**Elastic constant C44, mean nearest-neighbour distance and bulk modulus of crystals of space group P-6m2**

The table below has 12 crystals of space group P-6m2 in it. The columns are elastic constant C44, mean nearest-neighbour distance and bulk modulus. None of it is measured. It all comes from MACE-MPA-0 runs in MACE.

| crystal | C44 (GPa) | mean nearest-neighbour distance (Å) | bulk modulus (GPa) |
|---|---|---|---|
| W3Mo5N8 | 205.6 | 2.16 | 448.80 |
| W2Mo3N5 | 185.6 | 2.17 | 440.55 |
| Nb5CN4 | 99.8 | 2.23 | 360.45 |
| HfNb3N4 | 179.9 | 2.23 | 338.91 |
| Ru6WMo | 138.4 | 2.70 | 323.30 |
| CoRu2W | 94.0 | 2.61 | 299.74 |
| Cr3WN4 | 119.6 | 2.06 | 279.72 |
| VCo2MoP4 | 145.3 | 2.28 | 206.36 |
| Cr3Fe3Ge2 | 43.8 | 2.45 | 146.87 |
| La2GaInNi8 | 48.1 | 2.54 | 120.99 |
| TiMnFe4 | 73.5 | 2.45 | 118.46 |
| InAgSn2 | 12.9 | 2.94 | 42.26 |

For the mean nearest-neighbour distance, the two ends are InAgSn2 at 2.94 Å and Cr3WN4 at 2.06 Å. Put the elastic constant C44 next to the mean nearest-neighbour distance. Mostly, when one goes up, the other goes down. Here's an exception. The elastic constant C44 of Ru6WMo, 138.4 GPa, is higher than the 43.8 GPa of Cr3Fe3Ge2. Even so, the mean nearest-neighbour distance of Ru6WMo is larger: 2.70 Å, where Cr3Fe3Ge2 has 2.45 Å.